Results for films that contain calcium: mean nearest-neighbour distance and band gap

All values in the table come from PBEsol calculations in SIESTA 5.4.2, and they cover the mean nearest-neighbour distance and band gap of 9 films that contain calcium.

```
crystal         crystal structure                     film  mean nearest-neighbour distance (Å)  band gap (eV)
CaCd3(111)                      –  13 Å, Ca at the surface                               3.1267           0.00
Ca3Y2Cd15(111)                  –   13 Å, Y at the surface                               3.1228           0.00
CaLiMg2(110)               P4/mmm                    5.1 Å                               3.0970           0.00
CaCl2(010)                   Pnnm                   16.0 Å                               2.6940           5.20
CaGe2(11-20)                 R-3m                    6.0 Å                               2.6558           0.00
CaCo2As2(101)                   –   7 Å, As at the surface                               2.3846           0.00
CaF2(111)                fluorite                    6.3 Å                               2.3313           7.20
CaCo2AsP(101)                   –    7 Å, P at the surface                               2.3277           0.00
CaCo2SiAs(101)                  –   7 Å, Si at the surface                               2.3263           0.00
```

Looking at mean nearest-neighbour distance, CaCd3(111) comes out highest at 3.1267 Å and CaCo2SiAs(101) lowest at 2.3263 Å. No clear link shows up between the band gap and the mean nearest-neighbour distance in this set.